Table of net spin moments per atom for crystals that contain vanadium

The following data cover 11 crystals that contain vanadium. Their net spin moments per atom were calculated with HSE06, using the unnamed plane-wave code. The geometries were taken from an earlier relaxation with rVV10. The mean atomic mass is not a calculated result but follows from the formula.

| crystal | net moment per atom (μB) | mean atomic mass (u) |
|---|---|---|
| VCl3 (R-3) | 0.00 | 39.3 |
| HfVS4 (C2/m) | 0.17 | 59.6 |
| ZrVTe2S2 (P-6m2) | 0.18 | 76.9 |
| VWTe2S2 (P3m1) | 0.21 | 92.4 |
| VSbS4 (P-6m2) | 0.23 | 50.2 |
| ScVBr6 (P-31m) | 0.25 | 71.9 |
| V3WTe4Se4 (P3m1) | 0.26 | 96.9 |
| V3Se2S4 (P-3m1) | 0.36 | 48.8 |
| VTeS (P3m1) | 0.47 | 70.2 |
| VMoCl6 (P-31m) | 0.62 | 44.9 |
| VMoI6 (P-31m) | 0.62 | 113.5 |

In this table the net spin moment per atom and the mean atomic mass show no clear relation.